## Crystals that contain magnesium: band gap, formation energy and mean nearest-neighbour distance

The values in the table are not measured but calculated: band gap, formation energy and mean nearest-neighbour distance for 7 crystals that contain magnesium, obtained with PBEsol in Quantum ESPRESSO 7.5. Unlike the other columns, the mean atomic mass comes straight from the formula and not from the calculations.

```
crystal              band gap (eV)  mean atomic mass (u)  formation energy (eV/atom)  mean nearest-neighbour distance (Å)
MgCd3Ag4 (Im-3m)             0.000                    99                     −0.1285                                 2.86
Mg5Te3Se2 (I-4m2)            1.983                    66                     −0.9609                                 2.67
Mg3NCl3 (Pm-3m)              2.436                    28                     −1.2781                                 2.44
Mg2Hg4Te3Se3 (P3m1)          0.000                   123                     −0.4168                                 2.68
CaMgS2 (Imma)                2.259                    32                     −1.8177                                 2.67
Mg3ZnGe2O8 (R-3m)            2.374                    29                     −2.2081                                 1.87
MgZnCd2Se4 (P222_1)          1.093                    79                     −0.7407                                 2.52
```

Here the mean nearest-neighbour distance and the band gap tend to move in opposite directions. Check CaMgS2 and MgZnCd2Se4 for yourself. CaMgS2 has the larger mean nearest-neighbour distance (2.67 Å, against 2.52 Å for MgZnCd2Se4), yet its band gap (2.259 eV) is larger than that of MgZnCd2Se4 (1.093 eV). An almost equal mean nearest-neighbour distance does not guarantee a similar band gap. Mg2Hg4Te3Se3 and CaMgS2 have mean nearest-neighbour distances of 2.68 Å and 2.67 Å, yet band gaps of 0.000 eV and 2.259 eV.